# Point defects in crystals that contain carbon, calculated distance to the site's neighbours and density of states near the Fermi level

Calculated values (r2SCAN, the unnamed code) of the distance to the site's neighbours and density of states near the Fermi level are listed for 9 point defects in crystals that contain carbon.

| crystal | crystal structure | defect | mean distance to neighbours (Å) | DOS within 0.4 eV of the Fermi level (states/eV per atom) |
|---|---|---|---|---|
| Ti3GeC2 | P6_3/mmc | Sn-doped, cell of 48 atoms | 2.960 | 0.3 |
| Ti7C3N4 | R3m | 25% S | 2.514 | 0.4 |
| HfC | rock salt | 6.25% F | 2.454 | 0.2 |
| Nb2CN | Imm2 | Cl-doped, cell of 32 atoms | 2.399 | 0.4 |
| Si2Ge2SnC | Cm | 16.7% Bi | 2.363 | 0.2 |
| Hf3Nb2C5 | R-3m | 11.1% Sc | 2.322 | 0.3 |
| Hf2Ti3CN4 | R-3m | 8.33% B | 2.224 | 0.3 |
| VC | rock salt | 12.5% Ti | 2.108 | 0.5 |
| Si3Ge2Sn2C3 | R3m | As-doped, cell of 40 atoms | 2.091 | 0.1 |

The distance to the site's neighbours does not follow the density of states near the Fermi level in any clear way.